**Crystals of space group P3m1: calculated lattice parameter a and Debye temperature**

For 6 crystals of space group P3m1, the lattice parameter a and Debye temperature given below were computed with CP2K 2026.2 at the revPBE+D3(BJ) level.

```
crystal,a (Å),elastic Debye temperature (K)
Si3Ge2SnC2,3.58,460.4
Si3Ge2PbC2,3.63,382.3
Al3As2P,3.92,435.2
Zn2Hg2SeS3,3.97,196.9
AlIn2As3,4.19,271.0
AlIn2Sb3,4.51,216.2
```

With some exceptions, the crystals with a larger lattice parameter a show a lower Debye temperature. This tendency is not without exceptions. Although Al3As2P has the larger lattice parameter a (3.92 Å against 3.63 Å for Si3Ge2PbC2), its Debye temperature of 435.2 K is higher than that of Si3Ge2PbC2, 382.3 K.